For 16 films that contain sulfur, the ionisation energy, band gap and electron affinity were calculated with PBE0@PBE, using GPAW 26.7.0, and are collected in the table that follows. The crystal structures used here had previously been relaxed with PBEsol.

```
crystal           crystal structure                   film  ionisation energy (eV)  band gap (eV)  electron affinity (eV)
SnPbSeS(11-20)                  R3m                  8.4 Å                   5.067          2.029                    3.04
HfSnS4(010)                      Pc                  6.3 Å                   7.128          2.299                    4.83
BiS2(001)                      C2/m                 22.0 Å                   5.606          2.319                    3.29
TlBiS2(11-20)                  R-3m                  8.2 Å                   5.483          2.703                    2.78
AlInS3(11-20)                   R3c                 12.6 Å                   7.155          2.729                    4.43
ZnCd2SeS2(100)                I-4m2                  6.1 Å                   6.617          3.229                    3.39
ZnCd2S3(100)                     C2                 18.0 Å                   7.102          3.324                    3.78
MgZn4S5(100)                    I-4                 17.1 Å                   7.197          3.470                    3.73
K2S3(100)                    Cmc2_1                  7.1 Å                   5.729          3.518                    2.21
Al2S3(0001)                    R-3c                  5.4 Å                   6.956          3.654                    3.30
Be2CdHgS4(11-20)               P3m1                  3.7 Å                   7.114          4.134                    2.98
MgCdS2(11-20)                  P3m1                  8.2 Å                   7.434          4.216                    3.22
ZnS(110)                zinc blende                  9.5 Å                   7.244          4.353                    2.89
Zn2TeS(11-20)                   R3m                  4.0 Å                   6.750          4.359                    2.39
SrSnS3(010)                    Pnma                  3.9 Å                   7.650          4.493                    3.16
Si5S2O8(001)                      –  9 Å, S at the surface                   8.304          4.961                    3.34
```

A general tendency may be observed here: the higher the ionisation energy, the larger, as a rule, the band gap. One exception is HfSnS4(010). Its ionisation energy of 7.128 eV exceeds the 5.729 eV of K2S3(100), while its band gap, at 2.299 eV, is smaller than that of K2S3(100), at 3.518 eV.